For this exercise I calculated the minimum direct gaps of 17 crystals that contain titanium with PW91, running GPAW 26.7.0, and collected the results in the table below. The crystal structures come from an earlier relaxation with PBEsol. The mean atomic mass in the table is not a result of the calculations. It follows from the formula alone.

| crystal | mean atomic mass (u) | minimum direct gap (eV) |
|---|---|---|
| Zr2HfTiO8 (P-42m) | 44.7 | 3.5 |
| TiSi3O8 (C222) | 21.7 | 3.3 |
| KScTi2O6 (Pmm2) | 27.6 | 3.1 |
| TiZnO3 (R3c) | 32.2 | 2.9 |
| ZrTiO4 (P2/c) | 33.8 | 2.9 |
| ZrTiPb2O6 (R3m) | 64.9 | 2.7 |
| HfTiO4 (I4_1md) | 48.4 | 2.4 |
| TiHgB2O6 (R-3) | 36.6 | 2.4 |
| BaSrTi2O6 (Pm) | 41.7 | 2.4 |
| ZrTiPb2O6 (Pmm2) | 64.9 | 2.3 |
| ZrTiO4 (Cmmm) | 33.8 | 2.3 |
| HfTi2SiO8 (Pmm2) | 35.9 | 2.1 |
| Ca2ZrTiO6 (P4/mmm) | 31.5 | 2.0 |
| TiSi3O8 (Cmmm) | 21.7 | 1.8 |
| TiO2 (P4_2/mnm) | 26.6 | 1.8 |
| ZrTiPb2O6 (P4/mmm) | 64.9 | 1.7 |
| Li2TiZnH8 (P-1) | 11.3 | 1.3 |

The largest minimum direct gap in the table belongs to Zr2HfTiO8 (3.5 eV), the smallest to Li2TiZnH8 (1.3 eV). I find no clear connection between mean atomic mass and minimum direct gap among these crystals.

Whether all of these crystals can be made is not something these calculations show. Some of them exist only on paper.